The following density of states near the Fermi level, longitudinal speed of sound and transverse speed of sound values were obtained from VASP 6.6.1 calculations with r2SCAN. The set comprised 18 crystals with the cubic perovskite structure.

\begin{tabular}{lrrr}
\hline
crystal & DOS within 0.2 eV of the Fermi level (states/eV per atom) & longitudinal speed of sound (km/s) & transverse speed of sound (km/s) \\
\hline
KCoF3 & 0.93 & 5.60 & 2.4 \\
ScGaO3 & 0.84 & 8.19 & 4.4 \\
KFeF3 & 0.79 & 6.04 & 3.2 \\
BaCrO3 & 0.70 & 6.66 & 3.5 \\
ScInO3 & 0.41 & 6.21 & 2.9 \\
MoPbO3 & 0.41 & 5.51 & 2.4 \\
NbPbO3 & 0.39 & 5.38 & 2.2 \\
AlGaO3 & 0.35 & 7.63 & 3.9 \\
BaWO3 & 0.34 & 6.06 & 3.3 \\
SrWO3 & 0.33 & 6.22 & 3.2 \\
CaWO3 & 0.32 & 6.30 & 2.8 \\
SrNbO3 & 0.24 & 7.33 & 4.0 \\
YCuO3 & 0.20 & 7.26 & 3.9 \\
LuCuO3 & 0.19 & 6.06 & 3.2 \\
CsGaCl3 & 0.17 & 3.88 & 2.1 \\
AlInO3 & 0.16 & 7.36 & 4.0 \\
SrPbO3 & 0.13 & 5.41 & 3.0 \\
CsHgCl3 & 0.10 & 3.28 & 1.6 \\
\hline
\end{tabular}

Of all entries, KCoF3 had the highest density of states near the Fermi level (0.93 states/eV per atom) and CsHgCl3 the lowest (0.10 states/eV per atom). Sorting the entries by density of states near the Fermi level did not bring any order into the longitudinal speed of sound. Replacing one element by the next one down its group raised the density of states near the Fermi level each time (CaWO3 0.32 states/eV per atom, SrWO3 0.33 states/eV per atom, BaWO3 0.34 states/eV per atom).